The data set covers 10 films with (001) faces. Their work function and density of states near the Fermi level are computed values, from rev-vdW-DF2 calculations run in CP2K 2026.2. Structures were taken as relaxed with r2SCAN prior to the calculations reported here.

```
crystal        crystal structure    film  work function (eV)  DOS within 0.2 eV of the Fermi level (states/eV per atom)
Ta3Si5Ge(001)                 C2  13.2 Å                 4.7                                                        0.5
Pd4S(001)                P-42_1c  11.1 Å                 4.7                                                        0.6
ScBN2(001)                  C2/m  14.6 Å                 4.6                                                        0.1
TaW3Si8(001)                C2/m  11.9 Å                 4.5                                                        0.4
HfSi(001)                   Pnma   5.2 Å                 4.4                                                        0.9
TiSi(001)                   Pnma   7.4 Å                 4.3                                                        1.1
MgAl2Cu(001)                Cmcm   7.0 Å                 4.1                                                        0.4
ZrAg(001)                 P4/nmm  13.1 Å                 4.1                                                        1.0
TiCu(001)                 P4/nmm  11.7 Å                 3.8                                                        1.1
HfTi4N4(001)                I4/m   6.3 Å                 3.0                                                        0.4
```

Of the crystals in the table, 3 contain titanium. Their mean work function is 3.7 eV, whereas the others average 4.4 eV. Sorting by density of states near the Fermi level does not bring the values of work function into any recognisable order.